The calculations used PBE as implemented in FLEUR MaX-R8.1. They were carried out for 16 crystals that contain sulfur. The table gives the resulting densities of states near the Fermi level. Before these calculations, all structures were relaxed with r2SCAN. The column of mean atomic mass was not calculated. It is derived from each formula.

```json
[
  {"crystal": "SnTeS (R3m)", "DOS within 0.2 eV of the Fermi level (states/eV per atom)": 0.66, "mean atomic mass (u)": 93},
  {"crystal": "SbAs2Te2S (P-3m1)", "DOS within 0.2 eV of the Fermi level (states/eV per atom)": 0.49, "mean atomic mass (u)": 93},
  {"crystal": "MgZn3P2S (P4/mmm)", "DOS within 0.2 eV of the Fermi level (states/eV per atom)": 0.36, "mean atomic mass (u)": 45},
  {"crystal": "InS (NiAs type)", "DOS within 0.2 eV of the Fermi level (states/eV per atom)": 0.33, "mean atomic mass (u)": 73},
  {"crystal": "GaIn2S3 (Immm)", "DOS within 0.2 eV of the Fermi level (states/eV per atom)": 0.30, "mean atomic mass (u)": 66},
  {"crystal": "ZnHgSeS (P4/mmm)", "DOS within 0.2 eV of the Fermi level (states/eV per atom)": 0.30, "mean atomic mass (u)": 94},
  {"crystal": "ZnSnSeS (P4/mmm)", "DOS within 0.2 eV of the Fermi level (states/eV per atom)": 0.23, "mean atomic mass (u)": 74},
  {"crystal": "Cd2TeS (P4/mmm)", "DOS within 0.2 eV of the Fermi level (states/eV per atom)": 0.22, "mean atomic mass (u)": 96},
  {"crystal": "InS (Pnma)", "DOS within 0.2 eV of the Fermi level (states/eV per atom)": 0.22, "mean atomic mass (u)": 73},
  {"crystal": "ZnPbSeS (P4/mmm)", "DOS within 0.2 eV of the Fermi level (states/eV per atom)": 0.22, "mean atomic mass (u)": 96},
  {"crystal": "Zr2CS (P6_3/mmc)", "DOS within 0.2 eV of the Fermi level (states/eV per atom)": 0.20, "mean atomic mass (u)": 57},
  {"crystal": "Cd3PbS4 (Pm-3m)", "DOS within 0.2 eV of the Fermi level (states/eV per atom)": 0.14, "mean atomic mass (u)": 84},
  {"crystal": "ZnPbS2 (P4mm)", "DOS within 0.2 eV of the Fermi level (states/eV per atom)": 0.13, "mean atomic mass (u)": 84},
  {"crystal": "Cd3GeS4 (R3m)", "DOS within 0.2 eV of the Fermi level (states/eV per atom)": 0.10, "mean atomic mass (u)": 67},
  {"crystal": "KAlTeS (Pmm2)", "DOS within 0.2 eV of the Fermi level (states/eV per atom)": 0.04, "mean atomic mass (u)": 56},
  {"crystal": "CdPb2SeS2 (I4/mmm)", "DOS within 0.2 eV of the Fermi level (states/eV per atom)": 0.02, "mean atomic mass (u)": 112}
]
```

In this table, the mean atomic mass does not follow the density of states near the Fermi level in any clear way. SnTeS has the highest density of states near the Fermi level of the table, 0.66 states/eV per atom. CdPb2SeS2 has the lowest, 0.02 states/eV per atom.